### Distance to the site's neighbours and change in volume per atom for point defects in crystals that contain thorium

The table lists distance to the site's neighbours and change in volume per atom for 9 point defects in crystals that contain thorium, calculated with PET-OMat-S in UPET.

| crystal | crystal structure | defect | mean distance to neighbours (Å) | change in volume (%) |
|---|---|---|---|---|
| Th2Zn | I4/mcm | 12.5% Cd | 2.828 | 1.3 |
| ThGa2 | I4_1/amd | In-doped, +1.6% biaxial strain in the (001) plane, cell of 30 atoms | 2.568 | 0.8 |
| ThLaPt4Si4 | Cmmm | Al-doped, cell of 30 atoms | 2.550 | 0.7 |
| ThIrSi3 | I4mm | 3.7% Ga, −2% biaxial strain in the (001) plane | 2.572 | 0.3 |
| ThGeSe | I4/mmm | 10% Cl | 3.113 | -0.2 |
| Th8Cd3Cu | P422 | Au-doped, cell of 24 atoms | 2.851 | -0.8 |
| ThAl8Pd4 | I4/mmm | Fe-doped, cell of 26 atoms | 2.622 | -1.4 |
| ThAl2 | cubic Laves | Ni-doped, cell of 24 atoms | 2.725 | -1.8 |
| ThPt2Si2 | Immm | 25% Fe, −1.2% biaxial strain in the (100) plane | 2.371 | -2.1 |

Distance to the site's neighbours ranges from 2.371 Å for ThPt2Si2 with 25% Fe to 3.113 Å for ThGeSe with 10% Cl. Here the change in volume per atom says little about the distance to the site's neighbours.